## Calculated formation energy, density and lattice parameter a of crystals of space group Pmc2_1

This table records the formation energy, density and lattice parameter a calculated for 7 crystals of space group Pmc2_1. Quantum ESPRESSO was used with rev-vdW-DF2 throughout.

| crystal | formation energy (eV/atom) | density (g/cm³) | a (Å) |
|---|---|---|---|
| Ge2SeS | −0.319 | 4.80 | 3.79 |
| Ge2TeSe | −0.144 | 5.61 | 4.08 |
| WMoP2I2 | −0.066 | 7.41 | 3.45 |
| GePbS2 | −0.522 | 6.12 | 3.93 |
| ReMoP2I2 | −0.034 | 7.50 | 3.44 |
| Sn2SeS | −0.531 | 5.52 | 4.11 |
| GeSnSe2 | −0.354 | 5.71 | 4.02 |

Crystals with a larger lattice parameter a mostly had a lower formation energy. The tendency did not hold for Ge2TeSe and GePbS2. Ge2TeSe had a lattice parameter a of 4.08 Å and a formation energy of −0.144 eV/atom, while GePbS2 had 3.93 Å and −0.522 eV/atom, so the larger lattice parameter a came with the higher formation energy. The 3 crystals that contain sulfur had a mean formation energy of −0.457 eV/atom, the others one of −0.149 eV/atom. The calculated formation energy was highest for ReMoP2I2 (−0.034 eV/atom) and lowest for Sn2SeS (−0.531 eV/atom).